# Crystals of three elements and their elastic constant C12, Debye temperature and elastic constant C11

Below you'll find elastic constant C12, Debye temperature and elastic constant C11 for 9 crystals of three elements. These are calculated values. I used UPET 0.3.1 with PET-OMat-S.

| crystal | C12 (GPa) | elastic Debye temperature (K) | C11 (GPa) |
|---|---|---|---|
| Zr3TaC4 (Pm-3m) | 105 | 643.4 | 507 |
| Al7CuRu8 (I4/mmm) | 89 | 480.3 | 347 |
| Mn9Ni2Pt (P4/mmm) | 111 | 461.1 | 229 |
| CoNi2Pd2 (R3m) | 132 | 391.4 | 302 |
| Cr6GaPb (Pm-3) | 101 | 379.7 | 275 |
| InCu6Sn (Fm-3m) | 95 | 259.6 | 126 |
| In3As2N (I-4m2) | 29 | 254.7 | 113 |
| GaCuAg (P3m1) | 82 | 209.1 | 114 |
| CaMg2Bi2 (P-3m1) | 24 | 203.4 | 65 |

The Debye temperature ranges from 203.4 K for CaMg2Bi2 to 643.4 K for Zr3TaC4. Crystals with a higher elastic constant C11 mostly have a higher Debye temperature as well. It's a tendency, not a rule. Compare CoNi2Pd2 with Mn9Ni2Pt. CoNi2Pd2 has a higher elastic constant C11 (302 GPa against 229 GPa). Its Debye temperature, though, is lower: 391.4 K against 461.1 K.